Calculated maximum gap near the Fermi level and maximum atomic spin moment for point defects in crystals that contain oxygen

The table below lists 10 point defects in crystals that contain oxygen with their maximum gap near the Fermi level and maximum atomic spin moment. All of these values come from r2SCAN0 calculations run in VASP 6.6.1. These calculations use structures that were relaxed with a different method, r2SCAN.

```
crystal    crystal structure                                     defect  max. gap near the Fermi level (eV)  max. spin moment of an atom (μB)
LuScB2O6                 R-3               Sc vacancy, cell of 39 atoms                               5.236                               0.4
Mg2ZnO3                P-3m1               Zn vacancy, cell of 23 atoms                               4.957                               0.3
Sc2Ti2O7                C2/m                                     25% Mg                               4.787                               0.2
HfSiO4              I4_1/amd                 Na-doped, cell of 36 atoms                               4.329                               0.5
BeO                 wurtzite                                    6.25% P                               4.275                               0.4
KReO4                 I4_1/a                 Sr-doped, cell of 24 atoms                               4.180                               0.4
ScAlO3                   R3c                 Sn-doped, cell of 40 atoms                               4.162                               0.3
K3NbO8                 I-42m  K vacancy (8-fold site), cell of 23 atoms                               3.966                               0.1
Li2TaSbO6                 R3                 Mo-doped, cell of 40 atoms                               3.252                               0.9
Na2Sb4O11               R-3c               Na vacancy, cell of 33 atoms                               2.381                               0.2
```

If you scan the maximum gap near the Fermi level column, the top value belongs to the Sc vacancy in LuScB2O6 with 5.236 eV and the bottom value to the Na vacancy in Na2Sb4O11 with 2.381 eV. In this table there is no clear connection between the maximum gap near the Fermi level and the maximum atomic spin moment.